The table lists the densities of states near the Fermi level of 9 crystals that contain tin, as calculated with LDA in GPAW. Before these calculations, the structures were relaxed with PBE. The mean atomic mass is not a result of the calculations, but follows directly from the formula.

| crystal | DOS within 0.2 eV of the Fermi level (states/eV per atom) | mean atomic mass (u) |
|---|---|---|
| Zn3AlPt3Sn (Amm2) | 0.311 | 116 |
| SnGeSiC (P3m1) | 0.075 | 58 |
| Cu2AgAuSn4 (P3m1) | 0.374 | 113 |
| Hf3GeSnC3 (P3m1) | 0.286 | 95 |
| LiNiSn2 (P-3m1) | 0.460 | 76 |
| Mn6InSn (P-6m2) | 1.631 | 70 |
| Sn2C (P-3m1) | 0.547 | 83 |
| LaNi2GeSn (I4mm) | 0.792 | 90 |
| GeSn2C (P3m1) | 0.246 | 81 |

The density of states near the Fermi level ranges from 0.075 states/eV per atom for SnGeSiC to 1.631 states/eV per atom for Mn6InSn. The density of states near the Fermi level and the mean atomic mass show no clear relation in this table. For the 4 crystals that contain carbon, the density of states near the Fermi level averages 0.288 states/eV per atom. The other crystals average 0.714 states/eV per atom.